## Computed values of band gap, formation energy and mean nearest-neighbour distance for crystals that contain tin

For 8 crystals that contain tin, the band gap, formation energy and mean nearest-neighbour distance were calculated with LAK, using VASP, and the results are collected in the following table.

```
crystal      structure  band gap (eV)  formation energy (eV/atom)  mean nearest-neighbour distance (Å)
ZrGe2SnO6       P4/mmm           1.70                       -1.72                                2.202
Re3Sn            Pm-3n           0.00                        0.71                                2.616
Sr2TiSnO6        Fm-3m           3.58                       -3.03                                2.150
SiSn         NiAs type           0.00                        0.70                                2.858
InAuPd3Sn         P3m1           0.00                       -0.38                                2.805
K2WSnO6          Fm-3m           3.30                       -2.27                                2.125
GeSn       zinc blende           0.00                        0.03                                2.709
Cd4SiSnO8         P2/m           1.23                       -1.79                                2.048
```

The 4 crystals that contain oxygen have a mean band gap of 2.45 eV, whereas the mean for the others is 0.00 eV. The formation energy and the band gap are seen to move in opposite directions in most cases, so that crystals with a higher formation energy tend to show a smaller band gap. An exception to this is found in ZrGe2SnO6 and Cd4SiSnO8. The formation energy of ZrGe2SnO6 is higher (-1.72 eV/atom against -1.79 eV/atom), yet its band gap is larger, at 1.70 eV compared with 1.23 eV.